For 6 crystals of space group P-6m2 that contain silver we calculated the volume per atom and density of states near the Fermi level with PBE, using CP2K 2026.2. The results are collected in the table below.

| crystal | volume per atom (Å³) | DOS within 0.2 eV of the Fermi level (states/eV per atom) |
|---|---|---|
| In2NiCu2Ag | 16.46 | 0.3 |
| Ag2AuSn | 20.18 | 0.3 |
| CuAgSn2 | 22.12 | 0.4 |
| AgAuSn2 | 24.27 | 0.4 |
| AgAu2Sn | 22.67 | 0.5 |
| ZnAgSi | 17.23 | 0.2 |

Sorting by density of states near the Fermi level and by volume per atom gives broadly similar orders, since crystals with a higher density of states near the Fermi level tend to have a larger volume per atom. In2NiCu2Ag and ZnAgSi go against this tendency. The density of states near the Fermi level of In2NiCu2Ag (0.3 states/eV per atom) is higher than that of ZnAgSi (0.2 states/eV per atom), yet its volume per atom (16.46 Å³) is smaller than the volume per atom of ZnAgSi (17.23 Å³). Of the crystals listed, AgAuSn2 has the largest volume per atom (24.27 Å³) and In2NiCu2Ag has the smallest volume per atom (16.46 Å³).